## Calculated values: longitudinal speed of sound, effective electron mass and lattice parameter a of crystals of space group R3 that contain oxygen

This table covers 13 crystals of space group R3 that contain oxygen. Their longitudinal speed of sound, effective electron mass and lattice parameter a were obtained from calculations with LDA in VASP.

```
crystal     longitudinal speed of sound (km/s)  electron mass (mₑ)   a (Å)
ZnCdSn2O6                                 5.67                 0.2  5.3706
AlIn3O6                                   6.61                 0.2  5.2937
AlGaIn2O6                                 7.05                 0.2  5.1939
AlGa2InO6                                 7.44                 0.3  5.0265
ScGaIn2O6                                 6.78                 0.3  5.3009
ScAlGaInO6                                7.73                 0.4  5.1255
Al3InO6                                   8.67                 0.4  4.9270
Mg2SiGeO6                                 8.99                 0.4  4.8214
LaScAlBiO6                                6.11                 0.5  5.4865
ScAl2GaO6                                 8.96                 0.5  4.9184
YSc2InO6                                  7.20                 0.5  5.4318
Na2TaNbO6                                 6.42                 0.6  5.4280
Li2TaSbO6                                 6.60                 0.7  5.0835
```

As the longitudinal speed of sound increases, the lattice parameter a tends to decrease. Take YSc2InO6 and Li2TaSbO6. The longitudinal speed of sound of YSc2InO6 is higher, 7.20 km/s against 6.60 km/s, but its lattice parameter a, 5.4318 Å, is larger than that of Li2TaSbO6, 5.0835 Å. Among the crystals listed, Mg2SiGeO6 has the highest longitudinal speed of sound, at 8.99 km/s, and ZnCdSn2O6 the lowest longitudinal speed of sound, at 5.67 km/s.